Calculated maximum atomic spin moment and c-axis Drude plasma energy of crystals that contain platinum

Calculations with PBE in VASP gave the maximum atomic spin moment and c-axis Drude plasma energy of 17 crystals that contain platinum. The table shows the results. The mean atomic mass comes from the chemical formula, not from the calculations.

| crystal | structure | max. spin moment of an atom (μB) | c-axis Drude plasma energy (eV) | mean atomic mass (u) |
|---|---|---|---|---|
| VPt3 | I4/mmm | 0.70 | 4.485 | 159.0 |
| NiAgPt2 | P4/mmm | 0.68 | 5.250 | 139.2 |
| NiCuPt2 | P-6m2 | 0.81 | 3.880 | 128.1 |
| CoCuPt | I4mm | 1.83 | 5.565 | 105.9 |
| Co2PdPt | P4/mmm | 1.92 | 6.036 | 104.8 |
| Ni2PdPt | P4/mmm | 0.77 | 5.858 | 104.7 |
| Ni2PdPt | I4/mmm | 0.77 | 5.697 | 104.7 |
| CoNiPt | I4mm | 1.86 | 5.241 | 104.2 |
| Ni2Pt | I4/mmm | 0.71 | 6.235 | 104.2 |
| Fe2PdPt | P4/mmm | 2.95 | 5.578 | 103.3 |
| FeCoPt | P3m1 | 2.80 | 5.039 | 103.3 |
| FeCoPt | I4mm | 2.84 | 5.041 | 103.3 |
| Co2NiPt | P4/mmm | 1.81 | 6.544 | 92.9 |
| CoNi2Pt | R3m | 1.83 | 5.029 | 92.8 |
| Ni3Pt | P-6m2 | 0.74 | 5.394 | 92.8 |
| FeNi2Pt | P4mm | 2.81 | 4.757 | 92.1 |
| Mn2NiPt | I4/mmm | 3.71 | 6.488 | 90.9 |

There is no clear trend between the c-axis Drude plasma energy and the mean atomic mass among these crystals. The lowest c-axis Drude plasma energy belongs to NiCuPt2 (3.880 eV). The highest belongs to Co2NiPt (6.544 eV).